The data set covers 12 point defects in crystals that contain aluminium. For each crystal it gives maximum shift of a host atom, defect formation energy and outward shift of the neighbours, calculated with MACE-MPA-0 using MACE 0.3.16.

| crystal | crystal structure | defect | max. shift of a host atom (Å) | defect formation energy (eV) | mean outward shift of neighbours (Å) |
|---|---|---|---|---|---|
| Y3Sc2AlN6 | P3m1 | Sc-on-Y antisite (site 2 of 3), cell of 36 atoms | 0.07 | -0.54 | -0.1 |
| Al4Ga4AsP7 | P3m1 | Ga-on-Al antisite (site 1 of 4), cell of 48 atoms | 0.01 | 0.40 | 0.0 |
| ThAl8Fe4 | I4/mmm | Fe-on-Al antisite (14-fold site), cell of 26 atoms | 0.06 | 0.86 | 0.0 |
| Al2Ni | P-3m1 | Al vacancy, cell of 26 atoms | 0.06 | 0.90 | 0.0 |
| CrAl | P4/nmm | Cr vacancy, cell of 31 atoms | 0.09 | 1.65 | 0.0 |
| Al2GaIn2P5 | Cm | P-on-In antisite (site 2 of 2), cell of 30 atoms | 0.26 | 1.73 | -0.2 |
| Al2GaBAs4 | Pm | Ga vacancy, cell of 31 atoms | 0.38 | 2.03 | -0.2 |
| Sc7AlN8 | Cmmm | Al-on-Sc antisite (site 3 of 3), cell of 32 atoms | 0.08 | 2.36 | -0.1 |
| AlGa2As3 | Cm | Al vacancy (site 1 of 2), cell of 23 atoms | 0.26 | 2.96 | -0.2 |
| Al8As5P3 | Cm | As vacancy (site 1 of 5), cell of 31 atoms | 0.40 | 3.31 | -0.3 |
| AlInO3 | R32 | In vacancy, cell of 39 atoms | 0.41 | 6.35 | 0.1 |
| AlGa2N3 | Cm | Ga vacancy (site 1 of 4), cell of 23 atoms | 0.20 | 6.94 | 0.2 |

The maximum shift of a host atom ranges from 0.01 Å for the Ga-on-Al antisite in Al4Ga4AsP7 to 0.41 Å for the In vacancy in AlInO3. A larger maximum shift of a host atom tends to go with a higher defect formation energy. Compare the Ga vacancy in Al2GaBAs4 with the Ga vacancy in AlGa2N3. The maximum shift of a host atom of the Ga vacancy in Al2GaBAs4, 0.38 Å, is larger than the 0.20 Å of the Ga vacancy in AlGa2N3. The defect formation energy of the Ga vacancy in Al2GaBAs4, 2.03 eV, is lower than the 6.94 eV of the Ga vacancy in AlGa2N3. This goes against the tendency. The defects carry no charge. Atoms added or removed are taken from or given to the pure elements.